This memo covers 8 point defects in crystals that contain hafnium. Their distance to the site's neighbours and maximum gap near the Fermi level were calculated with VASP using r2SCAN, and the results are tabulated below.

\begin{tabular}{lrrrr}
\hline
crystal & crystal structure & defect & mean distance to neighbours (Å) & max. gap near the Fermi level (eV) \\
\hline
HfTiO4 & Pmma & Nb-doped, cell of 24 atoms & 2.000 & 2.45 \\
BaHf2PbO6 & Pmm2 & 4.17\% N & 2.165 & 2.50 \\
HfSnO4 & Pmn2\_1 & 6.25\% N & 2.134 & 1.50 \\
ZrHfS4 & – & 16.7\% Ta, sheet & 2.472 & 1.33 \\
Hf2GeSnO8 & Immm & Ta-doped, cell of 36 atoms & 2.014 & 2.54 \\
ZrHfO4 & I4\_1/a & 12.5\% N & 2.146 & 1.30 \\
Hf3Se5S & – & As-doped, sheet, cell of 36 atoms & 2.626 & 0.93 \\
HfCoBi & half-Heusler & Fe-doped, cell of 24 atoms & 2.680 & 0.55 \\
\hline
\end{tabular}

For maximum gap near the Fermi level, the extremes are Ta-doped Hf2GeSnO8 at 2.54 eV and Fe-doped HfCoBi at 0.55 eV, the former being the largest and the latter the smallest in the table. The data suggest that the maximum gap near the Fermi level is generally smaller for crystals with a larger distance to the site's neighbours. BaHf2PbO6 with 4.17% N and HfSnO4 with 6.25% N are an exception: the distance to the site's neighbours of BaHf2PbO6 with 4.17% N is larger (2.165 Å against 2.134 Å), but its maximum gap near the Fermi level of 2.50 eV is larger than that of HfSnO4 with 6.25% N (1.50 eV). The distance to the site's neighbours hardly differs between BaHf2PbO6 with 4.17% N and ZrHfO4 with 12.5% N (2.165 Å, 2.146 Å), whereas the maximum gap near the Fermi level does (2.50 eV, 1.30 eV).